Calculated values of density of states near the Fermi level, formation energy and volume per atom are reported here for 12 crystals of space group P3m1. They were obtained with VASP 6.6.1 at the r2SCAN+rVV10 level. The mean atomic mass requires no calculation, being determined by the composition of each crystal.

```json
[
  {"crystal": "ReMoSe2S2", "DOS within 0.2 eV of the Fermi level (states/eV per atom)": 0.59, "formation energy (eV/atom)": -0.573, "mean atomic mass (u)": 84.04, "volume per atom (Å³)": 19.122},
  {"crystal": "NbMoTeSe3", "DOS within 0.2 eV of the Fermi level (states/eV per atom)": 0.53, "formation energy (eV/atom)": -0.707, "mean atomic mass (u)": 92.23, "volume per atom (Å³)": 22.730},
  {"crystal": "Pt2TeSe2S", "DOS within 0.2 eV of the Fermi level (states/eV per atom)": 0.24, "formation energy (eV/atom)": -0.412, "mean atomic mass (u)": 117.96, "volume per atom (Å³)": 21.598},
  {"crystal": "ReMoTe2S2", "DOS within 0.2 eV of the Fermi level (states/eV per atom)": 0.48, "formation energy (eV/atom)": -0.347, "mean atomic mass (u)": 100.25, "volume per atom (Å³)": 21.142},
  {"crystal": "Ge5SnC2", "DOS within 0.2 eV of the Fermi level (states/eV per atom)": 0.34, "formation energy (eV/atom)": 1.090, "mean atomic mass (u)": 63.24, "volume per atom (Å³)": 19.711},
  {"crystal": "SiGe3C2", "DOS within 0.2 eV of the Fermi level (states/eV per atom)": 0.26, "formation energy (eV/atom)": 0.427, "mean atomic mass (u)": 45.00, "volume per atom (Å³)": 15.304},
  {"crystal": "HfTiC2", "DOS within 0.2 eV of the Fermi level (states/eV per atom)": 0.09, "formation energy (eV/atom)": -0.791, "mean atomic mass (u)": 62.59, "volume per atom (Å³)": 13.450},
  {"crystal": "WSnSe4", "DOS within 0.2 eV of the Fermi level (states/eV per atom)": 0.25, "formation energy (eV/atom)": -0.282, "mean atomic mass (u)": 103.07, "volume per atom (Å³)": 23.757},
  {"crystal": "PtMoTe2S2", "DOS within 0.2 eV of the Fermi level (states/eV per atom)": 0.49, "formation energy (eV/atom)": -0.265, "mean atomic mass (u)": 101.73, "volume per atom (Å³)": 21.601},
  {"crystal": "Ge5PbC2", "DOS within 0.2 eV of the Fermi level (states/eV per atom)": 0.33, "formation energy (eV/atom)": 1.157, "mean atomic mass (u)": 74.30, "volume per atom (Å³)": 20.188},
  {"crystal": "HfWSe4", "DOS within 0.2 eV of the Fermi level (states/eV per atom)": 0.27, "formation energy (eV/atom)": -0.865, "mean atomic mass (u)": 113.04, "volume per atom (Å³)": 23.127},
  {"crystal": "Re2TeSe3", "DOS within 0.2 eV of the Fermi level (states/eV per atom)": 0.98, "formation energy (eV/atom)": -0.038, "mean atomic mass (u)": 122.82, "volume per atom (Å³)": 21.962}
]
```

On the whole, the volume per atom tends to be larger where the mean atomic mass is higher. The trend does not hold for Pt2TeSe2S and NbMoTeSe3. The mean atomic mass is higher for Pt2TeSe2S (117.96 u) than for NbMoTeSe3 (92.23 u), but the volume per atom of Pt2TeSe2S, 21.598 Å³, is smaller than the 22.730 Å³ of NbMoTeSe3. A comparison of Re2TeSe3 with WSnSe4 gives a further counter-example. Despite its higher mean atomic mass (122.82 u, against 103.07 u for WSnSe4), Re2TeSe3 shows a volume per atom of 21.962 Å³, which is smaller than the value of 23.757 Å³ obtained for WSnSe4. The values of volume per atom span the interval between 13.450 Å³, for HfTiC2, and 23.757 Å³, for WSnSe4. Ge5SnC2 and HfTiC2 have almost the same mean atomic mass (63.24 u and 62.59 u) but clearly different values of volume per atom (19.711 Å³ and 13.450 Å³).